### Crystals that contain scandium: density of states near the Fermi level, elastic constant C12 and Debye temperature

Calculated values of density of states near the Fermi level, elastic constant C12 and Debye temperature for 7 crystals that contain scandium follow. All runs used PBE in Quantum ESPRESSO.

```
crystal         structure  DOS within 0.2 eV of the Fermi level (states/eV per atom)  C12 (GPa)  elastic Debye temperature (K)
ScGaO3   cubic perovskite                                                       1.01        107                         638.02
Sc3InB              Pm-3m                                                       0.95         36                         434.97
Sc3PbC              Pm-3m                                                       0.52         41                         433.84
ScPd3          Cu3Au type                                                       0.66        120                         339.63
ScPt3          Cu3Au type                                                       0.71        153                         317.62
ScSb            rock salt                                                       0.18         23                         289.21
ScBi            rock salt                                                       0.20         22                         221.97
```

The density of states near the Fermi level is highest for ScGaO3 (1.01 states/eV per atom) and lowest for ScSb (0.18 states/eV per atom). The Debye temperature tends to be higher where the density of states near the Fermi level is higher. Compare ScPt3 and Sc3PbC: the density of states near the Fermi level is 0.71 states/eV per atom against 0.52 states/eV per atom, the Debye temperature 317.62 K against 433.84 K, so ScPt3 combines a higher density of states near the Fermi level with a Debye temperature that is lower.